Defect formation energy and density of states near the Fermi level of point defects in crystals that contain silver

The rows hold 7 point defects in crystals that contain silver. Their defect formation energy and density of states near the Fermi level are calculated values, obtained with r2SCAN in VASP 6.6.1.

| crystal | crystal structure | defect | defect formation energy (eV) | DOS within 0.4 eV of the Fermi level (states/eV per atom) |
|---|---|---|---|---|
| Zr3Ag | Cu3Au type | Zr vacancy (site 2 of 2), cell of 31 atoms | 1.72 | 1.256 |
| AlAg | Pm | Al-on-Ag antisite (site 3 of 4), cell of 32 atoms | 0.19 | 0.300 |
| Li2In2Ag | R3m | Li vacancy (8-fold site), cell of 34 atoms | 0.62 | 0.226 |
| Ag3BiTe4 | C2/m | Ag-on-Te antisite (next to 5 Ag and 1 Bi), cell of 24 atoms | 1.08 | 0.405 |
| Al7AgPt5Ru2 | R3m | Ru vacancy (site 1 of 2), cell of 44 atoms | 1.20 | 0.522 |
| Cu3Ag | Cu3Au type | Cu-on-Ag antisite, cell of 32 atoms | −0.38 | 0.296 |
| ScAgGe | P-62m | Ag interstitial, cell of 28 atoms | 3.66 | 0.327 |

The defect formation energy of the Ag interstitial in ScAgGe is the highest here, at 3.66 eV. That of the Cu-on-Ag antisite in Cu3Ag is the lowest, at −0.38 eV. Crystals with a higher density of states near the Fermi level tend to have a higher defect formation energy. Exceptions exist. Take the Ru vacancy in Al7AgPt5Ru2: its density of states near the Fermi level, 0.522 states/eV per atom, is higher than that of the Ag interstitial in ScAgGe, 0.327 states/eV per atom. Yet its defect formation energy, 1.20 eV, is lower than that of the Ag interstitial in ScAgGe, 3.66 eV. Defects are treated as neutral. Atoms are exchanged with the pure elements, and the energies refer to that.